Films with (11-20) faces: computed ionisation energy, surface energy and minimum direct gap

The ionisation energy, surface energy and minimum direct gap given below were computed for 11 films with (11-20) faces at the PBEsol level, with the unnamed plane-wave code used for all runs.

| crystal | crystal structure | film | ionisation energy (eV) | surface energy (J/m²) | minimum direct gap (eV) |
|---|---|---|---|---|---|
| Li2BrCl(11-20) | P3m1 | 8.0 Å | 7.242 | 0.196 | 5.3 |
| LaAlO3(11-20) | R-3c | 8.0 Å | 6.220 | 1.402 | 3.8 |
| GaInF6(11-20) | R-3 | 10.3 Å | 9.755 | 0.695 | 3.3 |
| AlBiO3(11-20) | R-3 | 7.6 Å | 5.947 | 0.813 | 2.6 |
| MgZnCd2S4(11-20) | P3m1 | 10.0 Å | 6.029 | 0.421 | 2.1 |
| LiCuBrCl(11-20) | P3m1 | 15.5 Å | 5.055 | 0.046 | 1.9 |
| Zn3Hg2SeS4(11-20) | R3m | 7.9 Å | 5.829 | 0.292 | 1.4 |
| Ga2AsP(11-20) | P3m1 | 5.9 Å | 5.468 | 0.724 | 1.3 |
| ScGaCu2O4(11-20) | P-3m1 | 4.6 Å | 4.366 | 1.117 | 0.9 |
| MgZnO2(11-20) | R-3m | 7.5 Å | 4.760 | 1.962 | 0.8 |
| Al2GaAs3(11-20) | P3m1 | 6.0 Å | 5.257 | 0.817 | 0.4 |

The highest ionisation energy in the table is found for GaInF6(11-20) (9.755 eV), and the lowest ionisation energy for ScGaCu2O4(11-20) (4.366 eV). Where a crystal has a higher ionisation energy than another, its minimum direct gap is in most cases larger as well. An exception is found for Ga2AsP(11-20) and LiCuBrCl(11-20): Ga2AsP(11-20) has the higher ionisation energy of the two (5.468 eV against 5.055 eV), yet its minimum direct gap is smaller (1.3 eV against 1.9 eV).